For 16 crystals of space group P3m1 we give the density and formation energy. All values were computed with vdW-DF-cx using SIESTA 5.4.2.

<table>
<tr><th>crystal</th><th>density (g/cm³)</th><th>formation energy (eV/atom)</th></tr>
<tr><td>ZrSi3Ge2C2</td><td>4.68</td><td>0.05</td></tr>
<tr><td>Ga2InBi2Sb</td><td>6.51</td><td>0.01</td></tr>
<tr><td>In2Au3SnBi3</td><td>10.79</td><td>-0.03</td></tr>
<tr><td>Ag5Au4Sn3</td><td>12.19</td><td>-0.07</td></tr>
<tr><td>BiSbTe</td><td>7.57</td><td>-0.10</td></tr>
<tr><td>FePb2TeSe2</td><td>7.92</td><td>-0.20</td></tr>
<tr><td>CoPb2TeSe2</td><td>8.58</td><td>-0.21</td></tr>
<tr><td>GaIn3N4</td><td>6.52</td><td>-0.27</td></tr>
<tr><td>Pt4Se3SO4</td><td>10.49</td><td>-0.40</td></tr>
<tr><td>Zr3Al2W3C4</td><td>9.39</td><td>-0.51</td></tr>
<tr><td>GaInSe2</td><td>5.12</td><td>-0.54</td></tr>
<tr><td>W4Te3S5</td><td>8.74</td><td>-0.57</td></tr>
<tr><td>TaWN</td><td>16.42</td><td>-0.59</td></tr>
<tr><td>Zr2TiTa2Se10</td><td>6.68</td><td>-1.11</td></tr>
<tr><td>Mg6Se5S</td><td>2.99</td><td>-1.35</td></tr>
<tr><td>ZnCdO2</td><td>6.27</td><td>-1.40</td></tr>
</table>

In this table the density and the formation energy show no clear relation. Splitting the table, the 3 crystals that contain tungsten average 11.52 g/cm³ in density, while the others average 7.41 g/cm³.